# Calculated work function and density of states near the Fermi level of films that contain nitrogen

Using VASP 6.6.1, I obtained the work function and density of states near the Fermi level of 14 films that contain nitrogen at the r2SCAN level. These calculated values are listed in the table. Before these calculations, I had relaxed all structures with PBEsol.

```
crystal         crystal structure                     film  work function (eV)  DOS within 0.2 eV of the Fermi level (states/eV per atom)
B2AsN(010)                   C2/m                    4.0 Å               4.788                                                        0.2
Nb3MoN4(10-10)                  –  10 Å, Mo at the surface               3.756                                                        0.2
ZrNbCN(110)                P4/mmm                    9.0 Å               2.905                                                        0.4
Ba2N(11-20)                  R-3m                    9.9 Å               2.143                                                        0.4
Hf3CN2(10-10)              P6_322                    9.4 Å               3.910                                                        0.5
TaNb2N3(010)                   Cm                    8.8 Å               4.287                                                        0.5
Ta3W2N5(11-20)                  –    7 Å, W at the surface               4.901                                                        0.5
Ti2N(001)                I4_1/amd                    4.4 Å               3.286                                                        0.5
WN(11-20)                 WC type                    7.1 Å               4.562                                                        0.5
TaNb2CN2(010)                Imm2                    6.6 Å               3.079                                                        0.5
Ta2NbN3(010)                 Amm2                    5.9 Å               4.368                                                        0.5
NbN(11-20)                WC type                    5.9 Å               4.088                                                        0.6
ZrHf3CN(010)                 Amm2                   11.3 Å               3.476                                                        0.6
Zr2N(001)                  rutile                    8.2 Å               3.001                                                        0.8
```

Of the crystals in the table, Ta3W2N5(11-20) has the largest work function, 4.901 eV, and Ba2N(11-20) has the smallest, 2.143 eV. In this table I find no clear relation between the work function and the density of states near the Fermi level. The mean work function is 3.127 eV among the 3 crystals that contain zirconium and 3.924 eV among those that do not.